**Computed density, mean nearest-neighbour distance and density of states near the Fermi level of selected crystals of space group P-6m2 that contain titanium**

The following table summarises density, mean nearest-neighbour distance and density of states near the Fermi level for 16 crystals of space group P-6m2 that contain titanium. The values were computed in GPAW 26.7.0 at the PBEsol level.

```json
[
  {"crystal": "TiMo3N4", "density (g/cm³)": 8.38, "mean nearest-neighbour distance (Å)": 2.131, "DOS within 0.2 eV of the Fermi level (states/eV per atom)": 0.444},
  {"crystal": "Ti2S2O", "density (g/cm³)": 3.86, "mean nearest-neighbour distance (Å)": 2.226, "DOS within 0.2 eV of the Fermi level (states/eV per atom)": 0.925},
  {"crystal": "Ti4ZnSiC2", "density (g/cm³)": 4.93, "mean nearest-neighbour distance (Å)": 2.257, "DOS within 0.2 eV of the Fermi level (states/eV per atom)": 0.486},
  {"crystal": "Ti2Se2O", "density (g/cm³)": 5.36, "mean nearest-neighbour distance (Å)": 2.303, "DOS within 0.2 eV of the Fermi level (states/eV per atom)": 0.981},
  {"crystal": "Ti4AlSnC2", "density (g/cm³)": 5.32, "mean nearest-neighbour distance (Å)": 2.305, "DOS within 0.2 eV of the Fermi level (states/eV per atom)": 0.351},
  {"crystal": "Ti4AlInC2", "density (g/cm³)": 5.24, "mean nearest-neighbour distance (Å)": 2.306, "DOS within 0.2 eV of the Fermi level (states/eV per atom)": 0.316},
  {"crystal": "Ti4ZnPbC2", "density (g/cm³)": 7.09, "mean nearest-neighbour distance (Å)": 2.314, "DOS within 0.2 eV of the Fermi level (states/eV per atom)": 0.469},
  {"crystal": "TiNb4AlC2", "density (g/cm³)": 6.72, "mean nearest-neighbour distance (Å)": 2.353, "DOS within 0.2 eV of the Fermi level (states/eV per atom)": 0.797},
  {"crystal": "TiCo4Ge", "density (g/cm³)": 8.69, "mean nearest-neighbour distance (Å)": 2.358, "DOS within 0.2 eV of the Fermi level (states/eV per atom)": 1.021},
  {"crystal": "Ti2Te2O", "density (g/cm³)": 6.29, "mean nearest-neighbour distance (Å)": 2.430, "DOS within 0.2 eV of the Fermi level (states/eV per atom)": 0.936},
  {"crystal": "TiTaCo6", "density (g/cm³)": 10.63, "mean nearest-neighbour distance (Å)": 2.447, "DOS within 0.2 eV of the Fermi level (states/eV per atom)": 1.170},
  {"crystal": "TiMoSi2", "density (g/cm³)": 5.70, "mean nearest-neighbour distance (Å)": 2.571, "DOS within 0.2 eV of the Fermi level (states/eV per atom)": 0.513},
  {"crystal": "Ti2SiPb", "density (g/cm³)": 7.16, "mean nearest-neighbour distance (Å)": 2.617, "DOS within 0.2 eV of the Fermi level (states/eV per atom)": 0.626},
  {"crystal": "CsLaTi2Se6", "density (g/cm³)": 5.83, "mean nearest-neighbour distance (Å)": 2.716, "DOS within 0.2 eV of the Fermi level (states/eV per atom)": 0.364},
  {"crystal": "Ti6GaAs", "density (g/cm³)": 5.78, "mean nearest-neighbour distance (Å)": 2.764, "DOS within 0.2 eV of the Fermi level (states/eV per atom)": 0.898},
  {"crystal": "ZrTi5", "density (g/cm³)": 5.19, "mean nearest-neighbour distance (Å)": 2.835, "DOS within 0.2 eV of the Fermi level (states/eV per atom)": 1.013}
]
```

Of the crystals listed, TiTaCo6 has the highest density, at 10.63 g/cm³, and Ti2S2O the lowest, at 3.86 g/cm³. No consistent tendency linking the density to the density of states near the Fermi level is observed in the table. With one element moved down its group and the rest kept, the density grows step by step (Ti2S2O 3.86 g/cm³, Ti2Se2O 5.36 g/cm³, Ti2Te2O 6.29 g/cm³).